This table covers 10 films that contain arsenic. It shows band gap and ionisation energy. These were computed with r2SCAN+D3(BJ), using GPAW 26.7.0. These calculations start from structures relaxed with PBEsol.

| crystal | crystal structure | film | band gap (eV) | ionisation energy (eV) |
|---|---|---|---|---|
| AlGa2As3(11-20) | P3m1 | 4.0 Å | 2.0 | 5.623 |
| Al2Ga2In2As3P3(100) | – | 8 Å, P at the surface | 1.4 | 5.461 |
| Ga5As3P2(100) | Imm2 | 7.9 Å | 1.4 | 5.387 |
| Ga3As2P(11-20) | P3m1 | 7.9 Å | 1.3 | 5.359 |
| LiAsSe2(010) | Cc | 13.5 Å | 0.8 | 5.359 |
| GaIn2AsP2(100) | Imm2 | 8.2 Å | 1.4 | 5.335 |
| AlGaInAs3(100) | – | 8 Å, As at the surface | 1.3 | 5.262 |
| Ga2InAs2P(100) | I-4m2 | 8.1 Å | 1.1 | 5.146 |
| BaZn2As2(101) | I4/mmm | 11.7 Å | 0.7 | 4.616 |
| Al2Ga2In2Sb3As3(100) | – | 8 Å, Sb at the surface | 0.6 | 4.534 |

- Sort the crystals by band gap. The ionisation energy then mostly rises along the list. So a larger band gap tends to go with a higher ionisation energy.
- AlGaInAs3(100) and LiAsSe2(010) are one exception. The band gap of AlGaInAs3(100) is larger (1.3 eV against 0.8 eV). But its ionisation energy is lower (5.262 eV against 5.359 eV).
- The band gap ranges from 0.6 eV for Al2Ga2In2Sb3As3(100) to 2.0 eV for AlGa2As3(11-20).